### How crystals of two elements differ in density and formation energy

None of the values below were measured. The density and formation energy of these 16 crystals of two elements were calculated with vdW-DF-C09 in SIESTA.

```
crystal	structure	density (g/cm³)	formation energy (eV/atom)
Ag9Pd5	P3m1	11.166	0.0041
HfNi2	cubic Laves	12.405	-0.5071
In2Te5	I4/m	6.126	-0.1936
Zn3Ag5	Amm2	9.871	-0.0723
GaSe	R3m	5.059	-0.5872
Sb10S3	R-3m	6.009	-0.1572
GeS	zinc blende	3.120	-0.1315
CdSe	rock salt	7.037	-0.5186
BaTl2	P6_3/mmc	9.102	-0.4921
RhW	CsCl type	15.862	0.3901
ZrRh	CsCl type	9.303	-0.7793
Bi2Te3	R-3m	7.715	-0.2366
GaSb	rock salt	6.606	0.0256
MoSe2	P6_3/mmc	6.973	-0.7148
Ga2Se3	R-3m	5.759	-0.4912
Au2S3	Fdd2	8.132	0.0092
```

RhW tops the list for formation energy with 0.3901 eV/atom, while ZrRh comes last with -0.7793 eV/atom. In this table, density and formation energy show no clear relation to each other. The 4 crystals that contain selenium have a mean formation energy of -0.5779 eV/atom, the others one of -0.1784 eV/atom.